Effective hole mass, band gap and effective electron mass of crystals that contain bismuth

The following table gives calculated effective hole mass, band gap and effective electron mass for 6 crystals that contain bismuth. The calculations used PBE and were carried out in FLEUR. Keep in mind that the geometries come from an earlier relaxation with r2SCAN.

| crystal | hole mass (mₑ) | band gap (eV) | electron mass (mₑ) |
|---|---|---|---|
| La2AlBiO6 (C2/m) | 2.0 | 2.4 | 1.19 |
| Y3BiSe2O4 (Amm2) | 0.6 | 1.7 | 0.93 |
| NaBiO2 (I4_1/amd) | 0.2 | 1.0 | 0.26 |
| Li6BiSb (R-3m) | 0.2 | 0.5 | 0.34 |
| TlBiS2 (R-3m) | 0.2 | 0.5 | 0.17 |
| NaBiSO (I4_1md) | 0.3 | 0.4 | 0.35 |

Sorting by effective hole mass and by effective electron mass gives broadly similar orders, since crystals with a larger effective hole mass tend to have a larger effective electron mass.